None of the numbers below were measured. The density of states near the Fermi level and maximum atomic spin moment of these 11 crystals of space group P4mm were calculated with PBEsol in Quantum ESPRESSO. These calculations start from structures that had already been relaxed with another method, PBE.

```
crystal,DOS within 0.2 eV of the Fermi level (states/eV per atom),max. spin moment of an atom (μB)
Mn2Al2GaGe,0.322,2.031
MnAl4CoNi4,0.495,3.122
Zr2HfVN4,0.528,1.173
Cd2Co3Ni3C2,0.768,0.295
Fe2Co3Ag3,0.789,2.947
TiFe2Pd,0.807,2.886
Fe2Co3Ni3,0.811,2.775
CoNi2Cu,1.105,1.788
Co3Ni3Cu2,1.277,1.824
MnNi3Pt3Ru,1.284,3.508
Mn2Co3Ni3,1.389,2.829
```

There is no clear trend linking maximum atomic spin moment and density of states near the Fermi level among these crystals. Fe2Co3Ni3 and Mn2Co3Ni3 have nearly the same maximum atomic spin moment, 2.775 μB and 2.829 μB, but clearly different densities of states near the Fermi level: 0.811 states/eV per atom against 1.389 states/eV per atom.